Using VASP 6.6.1 with HSE03, we calculated the minimum direct gaps of 6 crystals of space group Cmmm, and the results are collected in the table. Relaxation of the structures had been done with r2SCAN ahead of these runs. Mean atomic mass is not a calculated result but follows from the chemical formula.

| crystal | minimum direct gap (eV) | mean atomic mass (u) |
|---|---|---|
| BiSbO4 | 2.88 | 65.8 |
| Ta2O5 | 3.91 | 63.1 |
| TaBiO4 | 2.61 | 75.7 |
| TiSiO4 | 2.32 | 23.3 |
| NaLiTa2O6 | 3.97 | 48.8 |
| NbBiO4 | 2.19 | 61.0 |

At 3.97 eV, the minimum direct gap of NaLiTa2O6 is the largest listed. NbBiO4 sits at the other end with 2.19 eV. Comparing minimum direct gap with mean atomic mass across the entries reveals no clear pattern. Crystals that contain tantalum, 3 in all, reach a mean minimum direct gap of 3.50 eV. The remaining ones come to 2.46 eV.